Table of minimum direct gap and ionisation energy for films with (110) faces

The table lists the minimum direct gap and ionisation energy of 7 films with (110) faces, calculated with LDA in GPAW with local orbitals. Before these runs, PBEsol relaxes each crystal structure.

```
crystal        crystal structure                     film  minimum direct gap (eV)  ionisation energy (eV)
Hg5Se2S3(110)                  –  10 Å, Se at the surface                      0.4                    5.41
Ga2AsP(110)                    –    8 Å, P at the surface                      1.3                    5.37
CdS(110)             zinc blende                   12.4 Å                      1.4                    6.23
Ga2SbAs(110)                   –   8 Å, Sb at the surface                      0.9                    4.47
HgS(110)                       –   10 Å, S at the surface                      0.4                    5.71
GaAs(110)                      –   8 Å, As at the surface                      1.3                    5.12
CdO(110)             zinc blende                    5.4 Å                      0.8                    5.97
```

Averaged over the 3 crystals that contain gallium, the minimum direct gap is 1.2 eV. The other crystals average 0.8 eV. The table shows no clear relation between the minimum direct gap and the ionisation energy.